Computed shear modulus, maximum zone-centre phonon frequency without LO shift, elastic constant C12 and minimum optical phonon frequency of crystals of four elements

The data cover 13 crystals of four elements. Their shear modulus, maximum zone-centre phonon frequency without LO shift, elastic constant C12 and minimum optical phonon frequency were computed in UPET at the PET-MAD-S 1.6 level.

| crystal | structure | shear modulus (GPa) | max. phonon at Γ, no LO shift (cm⁻¹) | C12 (GPa) | min. optical phonon at Γ (cm⁻¹) |
|---|---|---|---|---|---|
| V3InCu3Pd | P4mm | 56.27 | 280 | 111.06 | 106.0 |
| NaBiSeS | R3m | 24.45 | 225 | 23.87 | 72.8 |
| SrHfMoO6 | F-43m | 75.32 | 936 | 72.73 | -81.5 |
| CuPtIrRu | P3m1 | 105.85 | 259 | 174.63 | 57.3 |
| NbInSi2O8 | I-4m2 | 97.44 | 1026 | 81.00 | 129.1 |
| Sc2AgSnN4 | P-6m2 | 44.86 | 556 | 148.35 | 89.3 |
| Mg2MoN2F | P-6m2 | 60.77 | 646 | 78.94 | 84.2 |
| LuYP4C4 | P4/m | 33.40 | 1226 | 63.79 | 69.9 |
| MgV3Cu3Pd | P4mm | 47.40 | 358 | 111.96 | 112.9 |
| MgZnCd2S4 | P3m1 | 19.57 | 382 | 49.99 | 36.7 |
| Cd3Hg2SeS4 | R3m | 13.67 | 291 | 49.75 | 19.6 |
| HfZnCu2Se4 | I-42m | 14.89 | 236 | 67.15 | 46.4 |
| LiZnAlF6 | P312 | 49.94 | 572 | 65.85 | 144.7 |

The highest elastic constant C12 in the table belongs to CuPtIrRu, at 174.63 GPa. The lowest belongs to NaBiSeS, at 23.87 GPa. Crystals with a higher elastic constant C12 mostly have a higher shear modulus as well. This is a tendency, and exceptions occur. Sc2AgSnN4 and SrHfMoO6 form an exception. The elastic constant C12 of Sc2AgSnN4 is 148.35 GPa, against 72.73 GPa for SrHfMoO6. The shear modulus of Sc2AgSnN4 is 44.86 GPa, which is lower than the 75.32 GPa of SrHfMoO6. For the 3 crystals that contain sulfur, the elastic constant C12 averages 41.20 GPa. For all others it averages 97.55 GPa. The phonon frequencies below follow the usual convention for imaginary modes. A negative value marks an imaginary frequency. It means the structure, in this form, is not stable.